### Density and mean nearest-neighbour distance of crystals that contain osmium from calculation

The following table gives density and mean nearest-neighbour distance for 20 crystals that contain osmium. The values were obtained with PBE, as implemented in CP2K. The mean atomic mass is derived from the composition and does not depend on the calculations.

| crystal | structure | density (g/cm³) | mean nearest-neighbour distance (Å) | mean atomic mass (u) |
|---|---|---|---|---|
| OsSb2 | Pnnm | 10.68 | 2.6692 | 144.6 |
| LuOs2 | P6_3/mmc | 17.63 | 2.7480 | 185.1 |
| TaOsBi2O8 | I-4 | 9.00 | 1.9619 | 76.4 |
| OsSi | CsCl type | 14.05 | 2.5590 | 109.2 |
| CsOs2O6 | Fd-3m | 7.56 | 2.0620 | 67.7 |
| Al4RuOs | C2/m | 7.90 | 2.6093 | 66.5 |
| MgOsO3 | R-3c | 8.20 | 1.9855 | 52.5 |
| CaOsSO2 | P4/mmm | 6.27 | 2.2243 | 58.9 |
| TaOsAs2O8 | I-4 | 7.84 | 1.9419 | 54.1 |
| LuOs2Si2 | I4/mmm | 12.37 | 2.5441 | 122.3 |
| YOs2Si2 | I4/mmm | 10.40 | 2.5544 | 105.1 |
| Sr2OsH6 | Fm-3m | 5.50 | 1.9508 | 41.3 |
| OsS2 | Pa-3 | 9.35 | 2.3100 | 84.8 |
| RuOsAs4 | P2/m | 9.37 | 2.4716 | 98.5 |
| Ni2OsSi | Heusler | 11.57 | 2.5010 | 83.9 |
| OsO3 | ReO3 type | 7.51 | 1.8747 | 59.6 |
| IrOsGe | P4/nmm | 16.09 | 2.5457 | 151.7 |
| FeOsSb3As | Pm | 9.34 | 2.5260 | 114.4 |
| LaOs2Si2 | I4/mmm | 10.58 | 2.5844 | 115.1 |
| Os2P2NCl | Pc | 9.59 | 2.1205 | 82.0 |

The largest mean nearest-neighbour distance belongs to LuOs2 (2.7480 Å). The smallest belongs to OsO3 (1.8747 Å). In general, the mean atomic mass is higher where the mean nearest-neighbour distance is larger. The tendency fails for Al4RuOs and RuOsAs4. Although Al4RuOs has the larger mean nearest-neighbour distance, 2.6093 Å against 2.4716 Å, its mean atomic mass of 66.5 u is lower than the 98.5 u of RuOsAs4.